## A comparison of maximum zone-centre phonon frequency without LO shift and mean nearest-neighbour distance across crystals that contain molybdenum

This table summarises the maximum zone-centre phonon frequency without LO shift and mean nearest-neighbour distance of 11 crystals that contain molybdenum. The values are not measured but were calculated with MACE-MPA-0 in MACE.

| crystal | structure | max. phonon at Γ, no LO shift (cm⁻¹) | mean nearest-neighbour distance (Å) |
|---|---|---|---|
| La2MoSbS2 | P-4m2 | 216.57 | 2.86 |
| TaMo | Cmmm | 208.29 | 2.75 |
| RuMo | Pmma | 146.07 | 2.70 |
| MoSiGe | Cmmm | 370.88 | 2.64 |
| MnZnAl9Mo | P-6m2 | 302.08 | 2.63 |
| VMoSe2 | P-3m1 | 215.54 | 2.54 |
| Nb3MoSi4 | Pm | 369.12 | 2.50 |
| HfMoS3 | P2_1/m | 421.49 | 2.47 |
| RbIn2MoF6 | Fm-3m | 504.70 | 2.40 |
| La2CdMoO6 | R-3 | 636.37 | 2.14 |
| Hf2VMoO8 | Cmm2 | 725.19 | 2.03 |

As a rule, though with some exceptions, the crystals with a higher maximum zone-centre phonon frequency without LO shift are those with a smaller mean nearest-neighbour distance. La2MoSbS2 departs from this trend. Its maximum zone-centre phonon frequency without LO shift is higher than that of RuMo (216.57 cm⁻¹ against 146.07 cm⁻¹), yet its mean nearest-neighbour distance is larger (2.86 Å against 2.70 Å). The comparison of MoSiGe with VMoSe2 likewise departs from the trend. Here MoSiGe exhibits the higher maximum zone-centre phonon frequency without LO shift (370.88 cm⁻¹ versus 215.54 cm⁻¹), yet its mean nearest-neighbour distance of 2.64 Å is larger than the 2.54 Å found for VMoSe2.